## Crystals of space group P-6m2: degrees of spin polarisation near the Fermi level

For 12 crystals of space group P-6m2, the degrees of spin polarisation near the Fermi level were calculated at the LDA level using CP2K. The results are collected in the following table. The mean atomic mass follows from the formula alone and is not computed.

<table>
<tr><th>crystal</th><th>degree of spin polarisation (%)</th><th>mean atomic mass (u)</th></tr>
<tr><td>VBiTe4</td><td>26.03</td><td>128</td></tr>
<tr><td>Mn2BiAs</td><td>4.44</td><td>98</td></tr>
<tr><td>Mn2SbAs</td><td>12.35</td><td>77</td></tr>
<tr><td>VAsSe4</td><td>17.95</td><td>74</td></tr>
<tr><td>Fe3Ge2</td><td>29.76</td><td>63</td></tr>
<tr><td>Mn2CoNiGe2</td><td>18.80</td><td>62</td></tr>
<tr><td>VMoSe2S2</td><td>4.74</td><td>61</td></tr>
<tr><td>ZnCo3NiCu3</td><td>53.26</td><td>61</td></tr>
<tr><td>Mn2AsP</td><td>15.90</td><td>54</td></tr>
<tr><td>Mn2AsN</td><td>4.90</td><td>50</td></tr>
<tr><td>GaCuO2</td><td>67.34</td><td>41</td></tr>
<tr><td>MgCuO2</td><td>6.81</td><td>30</td></tr>
</table>

The degree of spin polarisation near the Fermi level and the mean atomic mass show no clear relation in this table. The mean degree of spin polarisation near the Fermi level is 42.47 % over the 3 crystals that contain copper and 14.99 % over the rest.